All values in the table were calculated with PET-OMAD-S in UPET 0.3.1 and give the lattice thermal conductivity at 300 K and shear modulus of 6 crystals of space group P3m1.

```
crystal,lattice thermal conductivity at 300 K (W/(m K)),shear modulus (GPa)
AlGa2N3,122.1,104.0
Al2GaP3,43.1,43.2
MgZn2O3,32.9,41.5
GaAlSb2,25.7,26.3
HgZnTe2,1.2,15.7
CdHgS2,2.2,14.8
```

Where the shear modulus is higher, the lattice thermal conductivity at 300 K is mostly higher as well. One exception is HgZnTe2, whose shear modulus (15.7 GPa) is higher than that of CdHgS2 (14.8 GPa) while its lattice thermal conductivity at 300 K (1.2 W/(m K)) is lower than that of CdHgS2 (2.2 W/(m K)).